The table below lists the band gap, mean nearest-neighbour distance and density of 10 crystals that contain nitrogen, all calculated with AM05 in Quantum ESPRESSO. Band gaps calculated with AM05 are usually smaller than measured ones.

```
crystal  structure  band gap (eV)  mean nearest-neighbour distance (Å)  density (g/cm³)
Si3N4        Fd-3m           3.25                                1.808              4.0
GaAlN2        P3m1           2.69                                1.914              4.7
Mn4N         Pm-3m           0.00                                1.992              7.8
GaInN2        P3m1           0.34                                1.997              6.6
GaN      rock salt           0.47                                2.110              7.4
ZrSiCN      P4/mmm           0.00                                2.159              5.5
WN         WC type           0.00                                2.181             16.3
Sc2GaN3      P-3m1           0.71                                2.184              5.3
ZrHfN2      P4/mmm           0.00                                2.262             10.7
ZrN      NiAs type           0.00                                2.277              7.4
```

Among the 3 crystals that contain zirconium, the mean band gap comes to 0.00 eV, whereas the other crystals average 1.07 eV. On the whole, crystals with a larger band gap have a lower density, though the rule is not strict. One pair that breaks the pattern is GaN and ZrSiCN. Although GaN has a larger band gap (0.47 eV, compared with 0.00 eV for ZrSiCN), its density is higher (7.4 g/cm³, compared with 5.5 g/cm³).